Results for point defects in crystals that contain aluminium: defect formation energy, gap between filled and empty levels and outward shift of the neighbours

The table below lists the defect formation energy, gap between filled and empty levels and outward shift of the neighbours of 7 point defects in crystals that contain aluminium, calculated with r2SCAN+D3(BJ) in the unnamed code.

```
crystal	crystal structure	defect	defect formation energy (eV)	gap between filled and empty levels (eV)	mean outward shift of neighbours (Å)
AlB2PN2	Cm	P vacancy, cell of 35 atoms	3.3	0.00	-0.1
Al2GaN3	Cmc2_1	Al-on-Ga antisite, cell of 48 atoms	-2.0	4.08	0.0
YAl6GaIn4N12	P1	N vacancy (site 2 of 12), cell of 23 atoms	4.3	0.00	0.0
Al3Ga5Se4S4	P3m1	Al-on-Ga antisite (site 2 of 5), cell of 48 atoms	-0.3	1.16	0.0
AlP	zinc blende	P-on-Al antisite, cell of 54 atoms	2.0	0.04	0.0
Y3Sc2Al3O12	Ia-3d	Y-on-Sc antisite, cell of 80 atoms	0.7	4.90	0.1
Al2GaInN4	I-4	Ga vacancy, cell of 39 atoms	7.5	0.42	0.3
```

Crystals with a larger gap between filled and empty levels tend to have a lower defect formation energy, although the trend is not strict. Compare the Ga vacancy in Al2GaInN4 with the P vacancy in AlB2PN2. The gap between filled and empty levels is 0.42 eV for the Ga vacancy in Al2GaInN4 and 0.00 eV for the P vacancy in AlB2PN2, so it is larger for the Ga vacancy in Al2GaInN4, yet the defect formation energy of the Ga vacancy in Al2GaInN4, 7.5 eV, is higher than the 3.3 eV of the P vacancy in AlB2PN2. These are neutral defects. Their energies correspond to atoms being exchanged with the pure elements.